# Transverse speed of sound, volume per atom and Poisson's ratio in a set of crystals that contain titanium

For 12 crystals that contain titanium we calculated the transverse speed of sound, volume per atom and Poisson's ratio with MACE-MPA-0, using MACE, and the results are collected in the following table. The mean atomic mass simply follows from each formula and does not come from the calculations.

\begin{tabular}{lrrrrr}
\hline
crystal & structure & mean atomic mass (u) & transverse speed of sound (km/s) & volume per atom (Å³) & Poisson's ratio \\
\hline
TiNbMo2 & Heusler & 83.2 & 2.1 & 16.56 & 0.406 \\
Zr3TiN4O2 & Amm2 & 41.0 & 2.4 & 17.22 & 0.419 \\
Hf2TiNbS8 & Cmm2 & 62.9 & 2.5 & 21.38 & 0.335 \\
Ti2CoAuGe2 & Pmn2\_1 & 82.8 & 2.6 & 15.37 & 0.328 \\
TiIn3O6 & R3 & 48.8 & 2.8 & 12.64 & 0.339 \\
TiAl3Co3W & R-3m & 61.2 & 3.0 & 13.17 & 0.314 \\
Ti2Al5Ru & P4/mmm & 41.5 & 3.5 & 15.36 & 0.323 \\
ZrHfTi2N4 & Cccm & 52.7 & 4.0 & 10.83 & 0.280 \\
ZrHfTi4N6 & C2/m & 45.4 & 4.3 & 10.46 & 0.279 \\
HfTi2CN2 & P3m1 & 52.4 & 4.6 & 10.56 & 0.238 \\
HfTi2C3 & I4/mmm & 51.7 & 5.0 & 11.12 & 0.189 \\
Zr2Ti2MoC5 & R3m & 43.4 & 5.1 & 11.44 & 0.236 \\
\hline
\end{tabular}

The Poisson's ratio spans from 0.189 for HfTi2C3 to 0.419 for Zr3TiN4O2. Crystals with a higher Poisson's ratio mostly have a lower transverse speed of sound. The tendency does not hold everywhere. Compare Zr3TiN4O2 and TiNbMo2: the Poisson's ratio is 0.419 for Zr3TiN4O2 and 0.406 for TiNbMo2, while the transverse speed of sound is 2.4 km/s for Zr3TiN4O2 and 2.1 km/s for TiNbMo2, so the transverse speed of sound of Zr3TiN4O2 is higher. If we split the table, the 3 crystals that contain carbon come to a mean Poisson's ratio of 0.221, compared with 0.336 for the others.